**Calculated density, Young's modulus and volume per atom for crystals that contain niobium**

Listed here are 12 crystals that contain niobium with their density, Young's modulus and volume per atom. These are calculated values, obtained with PET-OMAD-S in UPET, not measurements.

\begin{tabular}{lrrr}
\hline
crystal & density (g/cm³) & Young's modulus (GPa) & volume per atom (Å³) \\
\hline
Ta2Nb2VN5 (C2/m) & 10.94 & 309.0 & 10.15 \\
Ti2Nb3CN4 (Immm) & 7.23 & 372.5 & 10.16 \\
NbW2CN2 (Amm2) & 13.33 & 467.5 & 10.39 \\
HfNb3N4 (Pm-3m) & 9.97 & 405.7 & 10.69 \\
TaNb5C2N4 (C2/m) & 9.37 & 362.3 & 10.72 \\
Ti6TaNbSi8 (Cmmm) & 5.60 & 137.0 & 14.55 \\
TaNbSi2Ge2 (Cm) & 8.66 & 244.7 & 15.19 \\
TiNbAl4 (Amm2) & 4.31 & 175.1 & 15.96 \\
NbAl (I4\_1/amd) & 6.02 & 148.6 & 16.54 \\
Nb4Se3S (P-6m2) & 7.95 & 176.7 & 16.73 \\
Nb6IrSn (Pm-3) & 10.35 & 187.7 & 17.41 \\
NbSbAs2I2 (Imm2) & 5.70 & 28.4 & 30.01 \\
\hline
\end{tabular}

The Young's modulus ranges from 28.4 GPa for NbSbAs2I2 to 467.5 GPa for NbW2CN2. The density and the Young's modulus tend to go together here. Where the density is higher, the Young's modulus is mostly higher as well. Nb6IrSn and Ti2Nb3CN4 show an exception. The density is higher for Nb6IrSn (10.35 g/cm³, against 7.23 g/cm³ for Ti2Nb3CN4), yet the Young's modulus of Nb6IrSn is lower: 187.7 GPa against 372.5 GPa. The same departure from the tendency also appears for Ta2Nb2VN5 and HfNb3N4: the density of Ta2Nb2VN5 is higher (10.94 g/cm³ versus 9.97 g/cm³), but its Young's modulus is lower, at 309.0 GPa compared with 405.7 GPa.